### Computed values of surface energy and mean nearest-neighbour distance for films that contain arsenic

The table below contains 9 films that contain arsenic, together with their surface energy and mean nearest-neighbour distance as calculated in the unnamed code with PBE.

| crystal | crystal structure | film | surface energy (J/m²) | mean nearest-neighbour distance (Å) |
|---|---|---|---|---|
| CoNiAs2(11-20) | P-3m1 | 7.2 Å | 0.98 | 2.3234 |
| NiAs(11-20) | NiAs type | 7.3 Å | 0.88 | 2.3549 |
| GaInAsP(11-20) | R3m | 12.4 Å | 0.56 | 2.4442 |
| AlGa2As2P(11-20) | P3m1 | 4.0 Å | 0.51 | 2.3705 |
| Ga2InSbAs2(11-20) | P3m1 | 6.4 Å | 0.47 | 2.5406 |
| InAs(110) | zinc blende | 19.7 Å | 0.45 | 2.6665 |
| AlTlAsP(010) | Pm | 18.7 Å | 0.40 | 2.4674 |
| Ga4SbAs2P(010) | Cm | 4.1 Å | 0.40 | 2.4128 |
| In5As4N(11-20) | R3m | 6.3 Å | 0.39 | 2.5077 |

On the whole, a larger mean nearest-neighbour distance goes together with a lower surface energy in this table. One exception concerns Ga2InSbAs2(11-20) and Ga4SbAs2P(010). The mean nearest-neighbour distance is larger for Ga2InSbAs2(11-20) (2.5406 Å) than for Ga4SbAs2P(010) (2.4128 Å), while the surface energy of Ga2InSbAs2(11-20), at 0.47 J/m², is higher than that of Ga4SbAs2P(010), at 0.40 J/m². The tendency is also not followed by InAs(110) relative to In5As4N(11-20). At 2.6665 Å, the mean nearest-neighbour distance of InAs(110) is larger than that of In5As4N(11-20) (2.5077 Å), whereas the surface energy of InAs(110), at 0.45 J/m², is higher than that of In5As4N(11-20), at 0.39 J/m². Of all crystals listed, CoNiAs2(11-20) has the highest surface energy (0.98 J/m²), while In5As4N(11-20) has the lowest (0.39 J/m²).